This memo covers 6 crystals of two elements. Their density and mean nearest-neighbour distance come from Buckingham calculations run in LAMMPS and are given in the table that follows. Do not count the mean atomic mass among the computed results. It is fixed by the formula.

```json
[
  {"crystal": "TiO2 (fluorite)", "density (g/cm³)": 4.778, "mean nearest-neighbour distance (Å)": 2.08, "mean atomic mass (u)": 27},
  {"crystal": "TiO2 (P4_2/nmc)", "density (g/cm³)": 4.620, "mean nearest-neighbour distance (Å)": 1.93, "mean atomic mass (u)": 27},
  {"crystal": "TiO2 (P3_121)", "density (g/cm³)": 2.065, "mean nearest-neighbour distance (Å)": 1.84, "mean atomic mass (u)": 27},
  {"crystal": "TiO2 (P6_222)", "density (g/cm³)": 2.065, "mean nearest-neighbour distance (Å)": 1.84, "mean atomic mass (u)": 27},
  {"crystal": "TiO2 (Pnma)", "density (g/cm³)": 2.584, "mean nearest-neighbour distance (Å)": 1.87, "mean atomic mass (u)": 27},
  {"crystal": "TiO2 (P4_12_12)", "density (g/cm³)": 1.734, "mean nearest-neighbour distance (Å)": 1.84, "mean atomic mass (u)": 27}
]
```

In most rows, a larger mean nearest-neighbour distance is paired with a higher density. Treat this as a tendency, not a rule.